## The maximum zone-centre phonon frequency without LO shift, elastic constant C44 and Young's modulus of crystals of three elements

We calculated the maximum zone-centre phonon frequency without LO shift, elastic constant C44 and Young's modulus of 7 crystals of three elements with SevenNet-0 in SevenNet. The table reports the results. Unlike the other columns, the mean atomic mass requires no calculation beyond the formula.

```
crystal                    max. phonon at Γ, no LO shift (cm⁻¹)  mean atomic mass (u)  C44 (GPa)  Young's modulus (GPa)
LiCdF3 (cubic perovskite)                                   437                  35.3          6                   39.2
Nd2CuS4 (I4/mmm)                                            433                  68.6         14                   65.8
Al4GaP5 (I-4)                                               393                  33.3         38                   81.1
Al2SbAs (R3m)                                               314                  62.7         21                   57.7
Fe5Ni2Pt3 (P4/mmm)                                          293                  98.2         76                  166.4
Mg6GaSn (P4/mmm)                                            219                  41.8          6                   21.2
Na6BiAs (P-6m2)                                             175                  52.7          6                   15.8
```

Where the Young's modulus is higher, the elastic constant C44 is usually higher too. Nd2CuS4 and Al2SbAs form an exception. The Young's modulus of Nd2CuS4 (65.8 GPa) is higher than that of Al2SbAs (57.7 GPa). Even so, the elastic constant C44 of Nd2CuS4 (14 GPa) is lower than that of Al2SbAs (21 GPa).